The table below lists the density of states near the Fermi level, Fermi velocity, mean nearest-neighbour distance and density of 9 crystals of space group Fm-3m, all calculated with PW91 in VASP 6.6.1.

```
crystal	DOS within 0.2 eV of the Fermi level (states/eV per atom)	mean Fermi velocity (×10⁵ m/s)	mean nearest-neighbour distance (Å)	density (g/cm³)
Hf3Sn	1.62	2.08	3.0413	12.541
AlRu3	0.99	2.10	2.6351	9.731
Ni3Sn	0.71	4.68	2.5729	9.334
GaFe3	0.88	2.47	2.4886	8.301
Zr3Sn	1.52	2.20	3.0692	7.319
AlCu3	0.27	11.72	2.5382	7.177
YSn3	0.73	6.04	3.3147	6.590
Li3Zn	0.46	7.35	2.7758	2.174
Li3Y	1.22	2.76	3.1147	1.958
```

The density and the Fermi velocity mostly pull in opposite directions here: a higher density usually comes with a lower Fermi velocity. Not all crystals follow this pattern. The density is higher for AlCu3 (7.177 g/cm³) than for Li3Y (1.958 g/cm³), whereas the Fermi velocity of AlCu3 (11.72 ×10⁵ m/s) is higher than that of Li3Y (2.76 ×10⁵ m/s). Looking down the density column, the largest value belongs to Hf3Sn (12.541 g/cm³) and the smallest to Li3Y (1.958 g/cm³).